Band gap on the k-point mesh and maximum atomic spin moment in crystals of space group P2_1/c that contain oxygen

This table gives calculated band gap on the k-point mesh and maximum atomic spin moment of 12 crystals of space group P2_1/c that contain oxygen. The calculations were done with PBE+U in VASP 6.6.1. Zero stands for any gap under 0.1 eV.

\begin{tabular}{lrr}
\hline
crystal & gap on the k-point mesh (eV) & max. spin moment of an atom (μB) \\
\hline
Ni3P2O8 & 4.2 & 1.81 \\
Ca2FeB2O6 & 3.8 & 3.74 \\
Cs2Ni2O3 & 1.9 & 1.56 \\
Rb3CoO3 & 1.9 & 2.92 \\
Zn2FeAs2O8 & 1.6 & 3.76 \\
V3Sb2O8 & 1.0 & 2.58 \\
NiCuAsO4 & 0.7 & 1.80 \\
Mg2MnOsO6 & 0.2 & 4.02 \\
Rb2K2Mn2O5 & 0.1 & 3.98 \\
Co2Ag2O3 & 0.0 & 2.62 \\
NiTeO3F & 0.0 & 1.78 \\
Mg2MnRuO6 & 0.0 & 3.76 \\
\hline
\end{tabular}

The table shows no clear relation between maximum atomic spin moment and band gap on the k-point mesh. The 4 crystals that contain nickel have a mean maximum atomic spin moment of 1.74 μB, the others one of 3.42 μB. The maximum atomic spin moment hardly separates Ni3P2O8 (1.81 μB) from NiTeO3F (1.78 μB), while the band gap on the k-point mesh does, with 4.2 eV against 0.0 eV. These results do not establish that all of the crystals can be synthesized, and some exist only as calculated structures.